## Table of formation energy and minimum direct gap for crystals of four elements

Calculations with r2SCAN in VASP give the formation energy and minimum direct gap of 13 crystals of four elements. The table collects the results. The mean atomic mass in the table was not computed. It is fixed by the chemical formula.

```
crystal	mean atomic mass (u)	formation energy (eV/atom)	minimum direct gap (eV)
Mg2TiSiO6 (R3)	22.06	-3.12	4.0
La3BiCl4O4 (I4mm)	69.29	-3.03	4.6
AlAgW2O8 (P2/c)	52.54	-2.27	2.5
YScAlN3 (C2/m)	33.81	-1.71	1.5
YSc2In2N5 (Imm2)	47.85	-1.22	1.4
BeCd3SeS3 (R3m)	65.17	-0.83	2.0
Be2Cd3TeS4 (I-4m2)	61.11	-0.76	1.2
AlGaAsP (I2_12_12_1)	50.65	-0.58	1.9
Ga2CuPSe2 (I-4m2)	65.32	-0.55	0.6
Cd4HgTe3Se2 (Imm2)	119.10	-0.54	0.5
Ga2In2As3P (R3m)	78.10	-0.40	0.4
AlIn2SbAs2 (Imm2)	88.04	-0.36	0.4
In6SbAs2P3 (P31m)	87.79	-0.32	0.3
```

Of all entries, In6SbAs2P3 has the highest formation energy (-0.32 eV/atom). At the other end stands Mg2TiSiO6, with -3.12 eV/atom. On the whole, the minimum direct gap is smaller where the formation energy is higher. This is a tendency, not a law. Compare BeCd3SeS3 and YScAlN3. The formation energy of BeCd3SeS3 is higher, at -0.83 eV/atom against -1.71 eV/atom. Yet its minimum direct gap is larger: 2.0 eV against 1.5 eV.